## Crystals of three elements: mean nearest-neighbour distance and density

The table lists the mean nearest-neighbour distance and density of 20 crystals of three elements, as calculated with AM05 in VASP. Values of the mean atomic mass derive from the formula rather than from the calculations.

| crystal | structure | mean nearest-neighbour distance (Å) | density (g/cm³) | mean atomic mass (u) |
|---|---|---|---|---|
| Hf2CN | P4/mmm | 2.266 | 13.57 | 95.75 |
| Ir3RuO8 | R-3 | 1.980 | 11.67 | 67.14 |
| ScPtSb | half-Heusler | 2.731 | 9.58 | 120.60 |
| ScAuGe | P6_3mc | 2.659 | 9.58 | 104.85 |
| BaTaO3 | cubic perovskite | 2.206 | 9.00 | 73.26 |
| Ag2PdO2 | Immm | 2.118 | 8.79 | 70.83 |
| Ti2NbGe6 | C222 | 2.651 | 7.38 | 69.38 |
| ZrVN2 | P-6m2 | 2.126 | 7.06 | 42.55 |
| Cr4AlGa | P4/nmm | 2.433 | 6.97 | 50.78 |
| TaNbSe8 | P422 | 2.562 | 6.75 | 90.56 |
| CoNiO2 | R-3m | 1.819 | 6.68 | 37.41 |
| LaNbO4 | P-4m2 | 2.146 | 6.62 | 49.30 |
| Al3GaFe2 | C2 | 2.481 | 5.80 | 43.73 |
| In2SbAs | P3m1 | 2.695 | 5.59 | 106.58 |
| InAlN2 | P-4m2 | 1.976 | 5.52 | 42.45 |
| GaInAs2 | P-4m2 | 2.518 | 5.44 | 83.60 |
| VCu3Se4 | P-43m | 2.358 | 5.42 | 69.68 |
| Nb2MoO8 | Cmm2 | 1.843 | 4.45 | 37.25 |
| Li2MnN2 | P-3m1 | 1.936 | 3.89 | 19.37 |
| LiMn2S4 | spinel | 2.315 | 3.54 | 35.01 |

The mean nearest-neighbour distance mostly increases along with the mean atomic mass. This does not hold for Hf2CN and Ti2NbGe6. The mean atomic mass of Hf2CN is higher, 95.75 u against 69.38 u, while its mean nearest-neighbour distance is smaller, 2.266 Å against 2.651 Å. Ir3RuO8 and LiMn2S4 also run counter to the tendency, since for Ir3RuO8 a higher mean atomic mass (67.14 u vs. 35.01 u for LiMn2S4) is accompanied by a smaller mean nearest-neighbour distance (1.980 Å vs. 2.315 Å for LiMn2S4). A mean nearest-neighbour distance of 2.731 Å is calculated for ScPtSb, the largest value in the table. The smallest, 1.819 Å, belongs to CoNiO2.